The table below gives Poisson's ratio and transverse speed of sound for 9 crystals that contain lithium, calculated with PET-MAD-S 1.6 using UPET 0.3.1.

| crystal | structure | Poisson's ratio | transverse speed of sound (km/s) |
|---|---|---|---|
| LiAu4 | R-3m | 0.395 | 1.217 |
| LiNbP2 | R-3m | 0.286 | 2.898 |
| LiScNCl | R3m | 0.249 | 3.880 |
| Li3In | Fm-3m | 0.324 | 1.803 |
| NaLiBr2 | P4/mmm | 0.247 | 2.110 |
| LiIn2Pt | Heusler | 0.329 | 1.806 |
| Li4Ag2BiSb | P4/mmm | 0.305 | 1.622 |
| Li2La2Si2Ge | Cmc2_1 | 0.230 | 2.926 |
| BaLiSb | P-6m2 | 0.211 | 2.169 |

The Poisson's ratio and the transverse speed of sound mostly move in opposite directions: a higher Poisson's ratio usually comes with a lower transverse speed of sound. LiScNCl and BaLiSb go against this tendency. LiScNCl has the higher Poisson's ratio of the two (0.249 against 0.211), yet its transverse speed of sound (3.880 km/s) is higher than that of BaLiSb (2.169 km/s).